Calculated shear modulus, bulk modulus and volume per atom of crystals of space group Fd-3m that contain oxygen

For 6 crystals of space group Fd-3m that contain oxygen, the shear modulus, bulk modulus and volume per atom were calculated with PET-MAD-S 1.6, using UPET, and the results are collected in the table. The mean atomic mass in the table is not a calculated result but follows directly from the formula.

<table>
<tr><th>crystal</th><th>shear modulus (GPa)</th><th>bulk modulus (GPa)</th><th>mean atomic mass (u)</th><th>volume per atom (Å³)</th></tr>
<tr><td>V2Pb2O7</td><td>58.57</td><td>146.62</td><td>57.12</td><td>12.2</td></tr>
<tr><td>SiO2</td><td>53.72</td><td>147.81</td><td>20.03</td><td>16.9</td></tr>
<tr><td>GeO2</td><td>35.48</td><td>128.24</td><td>34.88</td><td>20.6</td></tr>
<tr><td>Zn3O4</td><td>27.03</td><td>153.08</td><td>37.16</td><td>10.5</td></tr>
<tr><td>SnO2</td><td>15.24</td><td>93.39</td><td>50.24</td><td>28.4</td></tr>
<tr><td>TiO2</td><td>15.06</td><td>89.35</td><td>26.62</td><td>24.2</td></tr>
</table>

The volume per atom and the bulk modulus move mostly in opposite directions: a larger volume per atom usually goes with a lower bulk modulus. SiO2 and V2Pb2O7 go against this tendency: SiO2 has the larger volume per atom (16.9 Å³ against 12.2 Å³), yet its bulk modulus is higher, 147.81 GPa against 146.62 GPa. The volume per atom spans from 10.5 Å³ for Zn3O4 to 28.4 Å³ for SnO2.